# Table of change in volume per atom and maximum gap near the Fermi level for aluminium-doped crystals

For each of 7 aluminium-doped crystals, the table records the change in volume per atom and maximum gap near the Fermi level as calculated with GFN1-xTB in tblite.

| crystal | crystal structure | defect | change in volume (%) | max. gap near the Fermi level (eV) |
|---|---|---|---|---|
| TiO2 | P4_2/mnm | Al-doped, +1.2% biaxial strain in the (001) plane, cell of 24 atoms | −0.357 | 1.63 |
| MoSeS | P-6m2 | Al-doped, cell of 24 atoms | 0.122 | 0.37 |
| Si5SnC6 | Cm | Al-doped, cell of 48 atoms | 0.173 | 1.84 |
| Si5Ge3 | Cm | Al-doped, cell of 32 atoms | 0.638 | 0.20 |
| Ge | P4_32_12 | Al-doped, cell of 24 atoms | 0.990 | 0.25 |
| C | diamond | Al-doped, cell of 54 atoms | 3.504 | 5.06 |
| B3PN2 | Cm | Al-doped, cell of 36 atoms | 4.896 | 1.46 |

Sorting the crystals by change in volume per atom leaves the maximum gap near the Fermi level without any clear pattern. At one end of the range stands Al-doped B3PN2, with a change in volume per atom of 4.896 %. At the other stands Al-doped TiO2, with −0.357 %.